A table of maximum shift of a host atom and defect formation energy for point defects in crystals that contain arsenic

This table brings together 11 point defects in crystals that contain arsenic and their maximum shift of a host atom and defect formation energy. The numbers come from PET-MAD-S 1.6+D3(BJ) calculations run in UPET 0.3.1.

| crystal | crystal structure | defect | max. shift of a host atom (Å) | defect formation energy (eV) |
|---|---|---|---|---|
| Si3As4 | P-43m | As vacancy, cell of 27 atoms | 1.443 | 2.481 |
| SrAgAs | P6_3/mmc | As-on-Ag antisite, cell of 24 atoms | 0.075 | 0.800 |
| Ga7Sb4As3 | Cm | F interstitial, cell of 29 atoms | 0.289 | −2.362 |
| GaIn2As3 | P3m1 | H interstitial, cell of 25 atoms | 0.449 | 0.911 |
| Al4SbAs2P | P-42m | As-on-P antisite, cell of 64 atoms | 0.060 | 0.120 |
| Ga2In4As3P3 | Cm | Ga-on-As antisite (next to 3 Ga and 1 In), cell of 24 atoms | 0.084 | 1.985 |
| AgAsS2 | R-3 | Ag interstitial, cell of 25 atoms | 0.186 | 1.156 |
| Ga3Sb2As | I-4m2 | F interstitial, cell of 31 atoms | 0.179 | −2.190 |
| AlGa2As2P | P3m1 | Ga-on-As antisite (next to 4 Ga), cell of 24 atoms | 0.041 | 2.203 |
| GaB2Sb2As | Imm2 | B-on-Ga antisite, cell of 30 atoms | 0.239 | 1.184 |
| As2Se3 | C2/m | Se vacancy (site 1 of 3), cell of 29 atoms | 0.635 | 1.329 |

For these crystals, the defect formation energy and the maximum shift of a host atom appear to vary independently of each other. No crystal here goes above the maximum shift of a host atom of the As vacancy in Si3As4, which is 1.443 Å, or below that of the Ga-on-As antisite in AlGa2As2P, which is 0.041 Å. The 3 crystals that contain phosphorus have a mean maximum shift of a host atom of 0.062 Å. The others average 0.437 Å. The defects are neutral, and their energies are given for atoms exchanged with the pure elements.